Below are the volume per atom and formation energy of 8 crystals that contain tin. All values were calculated with PET-OMAD-S, using UPET.

```
crystal,structure,volume per atom (Å³),formation energy (eV/atom)
Si3Ge2SnC2,Pm,15.7,0.1864
Cu2AgAuSn2,I4mm,17.7,-0.0507
Si7Ge8Sn,P-4m2,22.0,0.0307
Ge11Sn,P3m1,23.7,0.0254
AgAuSn8,C222,24.8,-0.0583
SiGeSn,Cm,25.2,0.0721
Sn3TeSe2,P-3m1,27.8,-0.3911
BaSn3,P6_3/mmc,30.6,-0.5216
```

In the table, BaSn3 has the largest volume per atom, at 30.6 Å³, and Si3Ge2SnC2 has the smallest volume per atom, at 15.7 Å³. A larger volume per atom generally goes with a lower formation energy. SiGeSn and Cu2AgAuSn2 run against this tendency. SiGeSn has the larger volume per atom, 25.2 Å³ against 17.7 Å³, but its formation energy, 0.0721 eV/atom, is higher than the -0.0507 eV/atom of Cu2AgAuSn2.